### Crystals of space group C2/m: formation energy, density and volume per atom

The formation energy, density and volume per atom shown for these 10 crystals of space group C2/m come from PBE calculations run in SIESTA.

| crystal | formation energy (eV/atom) | density (g/cm³) | volume per atom (Å³) |
|---|---|---|---|
| Al2P3 | 0.041 | 2.5 | 19.755 |
| Y2Si2O7 | −3.193 | 3.9 | 13.309 |
| SrAl2Ga2 | −0.368 | 4.2 | 22.198 |
| CoNiSi4 | −0.406 | 4.8 | 13.137 |
| Zr7HfC6N2 | −1.265 | 7.4 | 12.819 |
| Hf3NbO8 | −3.238 | 8.3 | 12.616 |
| Hg6SeS5 | −0.400 | 9.3 | 21.411 |
| TiIr3O8 | −1.394 | 9.6 | 10.886 |
| In2Ni3Bi2 | 0.058 | 9.6 | 20.342 |
| CoPd2Rh | 0.096 | 11.0 | 14.147 |

- SrAl2Ga2 has the largest volume per atom in the table (22.198 Å³). The smallest belongs to TiIr3O8 (10.886 Å³).
- In most cases, a crystal with a larger volume per atom also has a higher formation energy.
- SrAl2Ga2 runs against this: its volume per atom is larger than that of CoPd2Rh (22.198 Å³ against 14.147 Å³), yet its formation energy is lower (−0.368 eV/atom against 0.096 eV/atom).